Table of band gap, maximum zone-centre phonon frequency without LO shift and density for crystals of space group I2_12_12_1

Listed here are 9 crystals of space group I2_12_12_1 with their band gap, maximum zone-centre phonon frequency without LO shift and density. I obtained every value from PBEsol calculations run in VASP.

```
crystal,band gap (eV),"max. phonon at Γ, no LO shift (cm⁻¹)",density (g/cm³)
ZnSiBiSb,0.00,318.99,6.156
ScAgTeS,0.95,336.35,4.735
AlGaBiAs,0.00,341.51,5.870
AlGaSbAs,0.65,350.08,4.739
AlAgSeS,1.48,420.43,4.584
ZnSiSbP,0.37,422.42,4.513
CdSiAsP,1.11,458.87,4.588
MgSiAsP,1.08,464.48,2.989
SiGe,0.33,471.87,3.928
```

ZnSiBiSb has the highest density in the table, at 6.156 g/cm³, and MgSiAsP the lowest, at 2.989 g/cm³. Crystals with a higher maximum zone-centre phonon frequency without LO shift mostly have a lower density. AlGaBiAs goes against this. Its maximum zone-centre phonon frequency without LO shift is higher than that of ScAgTeS (341.51 cm⁻¹ against 336.35 cm⁻¹), yet its density is higher (5.870 g/cm³ against 4.735 g/cm³). These results say nothing about whether each crystal can actually be made. Some of them exist only on paper.